## Minimum direct gap and surface energy across films that contain indium

Listed are 10 films that contain indium with their minimum direct gap and surface energy, as calculated with PBE in VASP.

| crystal | crystal structure | film | minimum direct gap (eV) | surface energy (J/m²) |
|---|---|---|---|---|
| GaInN2(11-20) | P3m1 | 10.2 Å | 0.7 | 1.166 |
| ScInCdO4(11-20) | R3m | 8.7 Å | 1.5 | 0.911 |
| ScInO3(100) | C2/m | 5.8 Å | 1.9 | 0.799 |
| Ga4InAs5(11-20) | R3m | 6.2 Å | 0.7 | 0.540 |
| AlInSbAs(11-20) | R3m | 6.6 Å | 0.6 | 0.517 |
| Al2In3SbAs4(11-20) | R3m | 6.5 Å | 0.4 | 0.471 |
| GaInAs2(11-20) | R3m | 10.6 Å | 0.7 | 0.443 |
| Ga4InSb5(11-20) | R3m | 4.5 Å | 1.3 | 0.328 |
| AlIn2SbAs2(11-20) | P3m1 | 4.4 Å | 1.6 | 0.322 |
| Ga2InSb2P(11-20) | P3m1 | 4.3 Å | 1.5 | 0.261 |

Across these crystals, the minimum direct gap gives no clear indication of the surface energy. The 5 crystals that contain antimony have a mean surface energy of 0.380 J/m², the others one of 0.772 J/m².